# Computed values for point defects in crystals that contain caesium: gap between filled and empty levels and maximum atomic spin moment

The table below gives the gap between filled and empty levels and maximum atomic spin moment of 8 point defects in crystals that contain caesium, calculated with r2SCAN in VASP 6.6.1.

```
crystal   crystal structure                               defect  gap between filled and empty levels (eV)  max. spin moment of an atom (μB)
CsMnI3             P6_3/mmc            K-doped, cell of 30 atoms                                     2.794                             4.459
Cs2MnTe2               C2/c           Rb-doped, cell of 30 atoms                                     2.552                             4.319
CsFeS2                 Immm         Fe vacancy, cell of 31 atoms                                     0.121                             3.360
CsVBr3             P6_3/mmc          V vacancy, cell of 29 atoms                                     0.303                             2.509
Cs2TeCl6              Fm-3m  Te-on-Cl antisite, cell of 36 atoms                                     0.000                             0.460
CsCl              rock salt         Cs vacancy, cell of 31 atoms                                     0.000                             0.102
CsRbH2               P4/mmm    Cs interstitial, cell of 33 atoms                                     0.209                             0.088
Cs2BrCl              P4/mmm         Cs vacancy, cell of 31 atoms                                     0.000                             0.065
```

Where the maximum atomic spin moment is larger, the gap between filled and empty levels is generally larger too. One departure from the tendency involves the Te-on-Cl antisite in Cs2TeCl6 and the Cs interstitial in CsRbH2. Although the Te-on-Cl antisite in Cs2TeCl6 has the larger maximum atomic spin moment of the two, at 0.460 μB against 0.088 μB, its gap between filled and empty levels of 0.000 eV is smaller than the 0.209 eV of the Cs interstitial in CsRbH2.